## Calculated surface energy, work function and density of states near the Fermi level of films with (10-11) faces

The table below lists surface energy, work function and density of states near the Fermi level for 9 films with (10-11) faces, all calculated at the PBEsol level with GPAW.

```
crystal,crystal structure,film,surface energy (J/m²),work function (eV),DOS within 0.2 eV of the Fermi level (states/eV per atom)
CaSi2(10-11),R-3m,6.5 Å,1.0,3.981,0.43
Ti2O3(10-11),R-3c,8.3 Å,1.8,3.535,0.45
PtTe(10-11),R-3m,13.5 Å,0.9,4.815,0.54
Ca2P(10-11),R-3m,10.6 Å,0.6,2.610,0.55
Ba2P(10-11),R-3m,15.6 Å,0.4,2.007,0.59
Fe2O3(10-11),R-3c,7.8 Å,1.6,5.188,0.64
Al(10-11),R-3m,5.8 Å,0.8,4.353,0.66
Re(10-11),hcp,10.5 Å,3.7,5.073,0.97
Rh(10-11),hcp,12.3 Å,2.5,5.201,1.68
```

In general, the surface energy is higher where the work function is larger, with some exceptions. For PtTe(10-11) and Ti2O3(10-11), things go the other way: PtTe(10-11) leads in work function with 4.815 eV against 3.535 eV, but its surface energy is lower, at 0.9 J/m² compared with 1.8 J/m². Among these crystals, Rh(10-11) has the largest work function (5.201 eV) and Ba2P(10-11) the smallest (2.007 eV).